## Calculated volume per atom and minimum direct gap of crystals that contain tellurium

The table below lists the volume per atom and minimum direct gap of 15 crystals that contain tellurium. All values were calculated with HSE06 using the unnamed plane-wave code.

| crystal | structure | volume per atom (Å³) | minimum direct gap (eV) |
|---|---|---|---|
| GaCuTe2 | I-42d | 27.65 | 1.3 |
| MgTe | zinc blende | 33.75 | 3.3 |
| CdCu2GeTe4 | I-42m | 28.90 | 0.7 |
| Hg3PbTe4 | P-43m | 38.53 | 1.1 |
| Zn2BeTeSe2 | P3m1 | 22.87 | 2.3 |
| MgCd4Te4Se | R3m | 33.70 | 1.4 |
| HgZnTe2 | I-42d | 31.96 | 1.0 |
| ZnCu2GeTe4 | I-42m | 27.51 | 0.6 |
| TeO2 | P2_12_12_1 | 16.44 | 4.6 |
| SnPb3Te4 | C2/m | 33.97 | 0.9 |
| BeCd4Te4Se | R3m | 31.38 | 1.4 |
| In2CuAgTe2Se2 | C2 | 29.35 | 0.8 |
| Na3VTe4 | P-43m | 54.26 | 2.1 |
| Al2Cu2Te3S | C2 | 25.13 | 2.1 |
| Mg3ZnTe4 | P-43m | 32.55 | 2.8 |

Knowing the volume per atom of a crystal here tells us little about its minimum direct gap.